**A table of oxygen interstitials with their maximum shift of a host atom and density of states near the Fermi level**

Here we collect 8 oxygen interstitials together with their maximum shift of a host atom and density of states near the Fermi level. Every value was calculated with PBEsol, using the unnamed code.

| crystal | crystal structure | defect | max. shift of a host atom (Å) | DOS within 0.4 eV of the Fermi level (states/eV per atom) |
|---|---|---|---|---|
| MoN | P6_3/mmc | O interstitial, −0.8% biaxial strain in the (0001) plane, cell of 33 atoms | 0.504 | 0.396 |
| MnCuSb | I-4m2 | O interstitial, cell of 25 atoms | 0.440 | 0.434 |
| NiSi | Pmmn | O interstitial, cell of 33 atoms | 0.427 | 0.291 |
| Si4Sn3 | R3m | O interstitial, cell of 43 atoms | 0.423 | 0.169 |
| TiNbGe4 | F222 | O interstitial, cell of 37 atoms | 0.355 | 0.373 |
| TaC | rock salt | O interstitial, cell of 33 atoms | 0.325 | 0.294 |
| HfMoAs2 | Imm2 | O interstitial, cell of 37 atoms | 0.152 | 0.281 |
| TiO | P-62m | O interstitial, cell of 37 atoms | 0.093 | 0.168 |

Of all the crystals in the table, the O interstitial in MoN has the largest maximum shift of a host atom, 0.504 Å, and the O interstitial in TiO the smallest, 0.093 Å. On the whole, the maximum shift of a host atom is larger where the density of states near the Fermi level is higher, although this is a tendency and not a strict rule. The O interstitial in TiNbGe4 and the O interstitial in NiSi go against this. Although the O interstitial in TiNbGe4 has the higher density of states near the Fermi level of the two (0.373 states/eV per atom and 0.291 states/eV per atom), its maximum shift of a host atom of 0.355 Å is smaller than the 0.427 Å of the O interstitial in NiSi. The density of states near the Fermi level hardly differs between the O interstitial in Si4Sn3 (0.169 states/eV per atom) and the O interstitial in TiO (0.168 states/eV per atom). Their maximum shifts of a host atom, however, are quite different, 0.423 Å against 0.093 Å.